## Table of formation energy, band gap on the k-point mesh and volume per atom for crystals of space group Cmce that contain fluorine

Formation energy, band gap on the k-point mesh and volume per atom, calculated with PBE+U in VASP, for 6 crystals of space group Cmce that contain fluorine. Values are below. A gap below 0.1 eV counts as zero. Mean atomic mass was taken from the chemical formula. No calculation involved.

```
crystal  formation energy (eV/atom)  gap on the k-point mesh (eV)  mean atomic mass (u)  volume per atom (Å³)
Ca2NiF6                       -3.56                          4.41                    28                  13.2
Ca2FeF6                       -3.67                          4.12                    28                  13.5
NiSn2F6                       -2.40                          2.32                    46                  15.5
Sr2NiF6                       -3.55                          4.13                    39                  15.4
Sr2FeF6                       -3.66                          3.86                    38                  15.9
CoPb2F6                       -2.54                          2.88                    65                  16.4
```

The volume per atom of CoPb2F6 is the largest here, 16.4 Å³. That of Ca2NiF6 is the smallest, 13.2 Å³. Sorting by mean atomic mass roughly sorts by volume per atom too. A higher mean atomic mass mostly goes with a larger volume per atom. Compare NiSn2F6 and Sr2FeF6. NiSn2F6 has the higher mean atomic mass, 46 u against 38 u. But its volume per atom is smaller, 15.5 Å³ against 15.9 Å³.